Results for films that contain lithium: density of states near the Fermi level and surface energy

The following table gives the density of states near the Fermi level and surface energy for 8 films that contain lithium. The values are results of PBE calculations run in CP2K.

| crystal | crystal structure | film | DOS within 0.2 eV of the Fermi level (states/eV per atom) | surface energy (J/m²) |
|---|---|---|---|---|
| LiPd3(111) | Cu3Au type | 6.7 Å | 1.15 | 1.19 |
| LiYAlSi2(100) | Imm2 | 4.0 Å | 0.55 | 1.00 |
| LiPd(110) | CsCl type | 4.2 Å | 0.48 | 0.98 |
| Li5Sn2(0001) | R-3m | 13.2 Å | 0.47 | 0.71 |
| Li3Hg(110) | Fm-3m | 9.2 Å | 0.49 | 0.60 |
| Li2AgSn(110) | Heusler | 9.2 Å | 0.38 | 0.58 |
| LiCd(111) | Fd-3m | 3.9 Å | 0.52 | 0.54 |
| Li2AuP(0001) | P6_3/mmc | 3.9 Å | 0.05 | 0.42 |

The crystals LiPd3(111) and Li2AuP(0001) mark the two ends of the range in density of states near the Fermi level, with 1.15 states/eV per atom and 0.05 states/eV per atom, respectively. As a rule, though not without exceptions, a higher density of states near the Fermi level is accompanied by a higher surface energy. A counterexample is provided by LiCd(111) and Li5Sn2(0001). The former has the higher density of states near the Fermi level, 0.52 states/eV per atom as opposed to 0.47 states/eV per atom, but the lower surface energy, 0.54 J/m² as opposed to 0.71 J/m².